### Calculated change in volume per atom and distance to the site's neighbours for point defects in crystals that contain tin

Calculated change in volume per atom and distance to the site's neighbours are given for 7 point defects in crystals that contain tin. The calculations were done with PET-OMat-S in UPET 0.3.1.

| crystal | crystal structure | defect | change in volume (%) | mean distance to neighbours (Å) |
|---|---|---|---|---|
| Ba2SnO4 | I4/mmm | Ga-doped, cell of 35 atoms | -1.300 | 2.065 |
| Si2GeSn | P3m1 | S-doped, cell of 36 atoms | -1.384 | 2.632 |
| Cd2Sn2AsP3 | C2 | In-doped, cell of 32 atoms | 0.465 | 2.633 |
| Zr2AuIrSn2 | R3m | Ru-doped, cell of 24 atoms | 0.114 | 2.726 |
| Ge3Sn2 | Cm | 5.56% Sb | 1.912 | 2.869 |
| SnTe | rock salt | 6.25% S | 0.167 | 3.124 |
| SnPb3S4 | P4/mmm | 6.25% I | 3.125 | 3.228 |

A tendency is seen between change in volume per atom and distance to the site's neighbours. Where the change in volume per atom is larger, the distance to the site's neighbours is mostly larger too. One exception is Ga-doped Ba2SnO4 compared with S-doped Si2GeSn: Ga-doped Ba2SnO4 has the larger change in volume per atom of the two (-1.300 % against -1.384 %), yet its distance to the site's neighbours is smaller (2.065 Å against 2.632 Å). At the top of the range in change in volume per atom stands SnPb3S4 with 6.25% I, with 3.125 %. At the bottom stands S-doped Si2GeSn, with -1.384 %.